VASP 6.6.1 was used with PBE+D3(BJ) for all entries. The table holds defect formation energy and gap between filled and empty levels. It covers 11 point defects in crystals that contain gallium.

| crystal | crystal structure | defect | defect formation energy (eV) | gap between filled and empty levels (eV) |
|---|---|---|---|---|
| Ga2SeS | P3m1 | Ga-on-Se antisite (site 2 of 2), cell of 32 atoms | 3.068 | 0.000 |
| Ga5In3Te3Se5 | P3m1 | Se vacancy (site 1 of 5), cell of 47 atoms | 3.021 | 0.000 |
| Ga8Se7S | P1 | Ga vacancy (site 1 of 8), cell of 31 atoms | 2.231 | 0.000 |
| GaIn3Se2S2 | P3m1 | Se vacancy (site 2 of 2), +1.5% biaxial strain in the (0001) plane, cell of 31 atoms | 2.152 | 0.398 |
| Ga4Te2SeS | P3m1 | H interstitial, cell of 33 atoms | 1.188 | 0.000 |
| Ga2In2TeSe3 | P3m1 | In vacancy (next to 1 Ga and 3 Te), cell of 31 atoms | 1.030 | 0.000 |
| Ga4TeSe2S | P3m1 | Te-on-S antisite, cell of 32 atoms | 0.721 | 0.484 |
| Ga3InSe4 | P3m1 | Se interstitial, cell of 33 atoms | 0.477 | 0.398 |
| GaInTeSe | P3m1 | Se-on-Te antisite (next to 3 Ga), cell of 32 atoms | -0.425 | 0.177 |
| GaIn3Se4 | P3m1 | O interstitial, cell of 33 atoms | -0.678 | 0.535 |
| Ga4Te3S | P3m1 | S-on-Te antisite (site 3 of 3), −2% biaxial strain in the (0001) plane, cell of 32 atoms | -0.905 | 0.464 |

The defect formation energy tends to go against the gap between filled and empty levels. Crystals whose gap between filled and empty levels is larger mostly have a defect formation energy that is lower. An exception is the Se vacancy in GaIn3Se2S2 compared with the In vacancy in Ga2In2TeSe3. Its gap between filled and empty levels is larger: 0.398 eV versus 0.000 eV. Its defect formation energy is higher: 2.152 eV versus 1.030 eV. The top value of the defect formation energy belongs to the Ga-on-Se antisite in Ga2SeS: 3.068 eV. The bottom value belongs to the S-on-Te antisite in Ga4Te3S: -0.905 eV. The defect energies are for neutral defects. The reference for exchanged atoms is the pure elements.